**Results for films that contain barium: mean nearest-neighbour distance, electron affinity, band gap and surface energy**

For 9 films that contain barium, the mean nearest-neighbour distance, electron affinity, band gap and surface energy were calculated with PBEsol using GPAW. The results are tabulated below.

```
crystal          crystal structure    film  mean nearest-neighbour distance (Å)  electron affinity (eV)  band gap (eV)  surface energy (J/m²)
BaTiSe3(11-20)                P3m1   6.8 Å                                 2.55                    3.67           1.30                    0.0
BaP2C(10-10)                  R-3m   7.5 Å                                 1.99                    3.43           1.03                    0.1
BaMoS4(001)                 I4_1/a   4.1 Å                                 2.34                    4.19           1.62                    0.2
BaTiAg2Se4(001)               I222  12.6 Å                                 2.55                    4.34           0.71                    0.3
BaO2(001)                   I4/mmm  16.9 Å                                 1.87                    2.33           2.07                    0.3
BaCd2Sb2(10-11)              P-3m1   7.3 Å                                 2.91                    3.19           0.60                    0.3
BaClF(100)                  P4/nmm   8.7 Å                                 2.73                    1.15           5.21                    0.4
BaSeS(010)                      Cc   9.6 Å                                 2.53                    3.01           1.35                    0.6
BaCa2S3(11-20)               P-3m1   8.3 Å                                 2.77                    2.16           2.10                    0.8
```

Of the crystals in the table, BaClF(100) had the largest band gap (5.21 eV) and BaCd2Sb2(10-11) the smallest band gap (0.60 eV). Crystals with a larger electron affinity mostly had a smaller band gap. Against this tendency, the band gap of BaMoS4(001) (1.62 eV) was larger than that of BaCd2Sb2(10-11) (0.60 eV), even though BaMoS4(001) had the larger electron affinity (4.19 eV against 3.19 eV).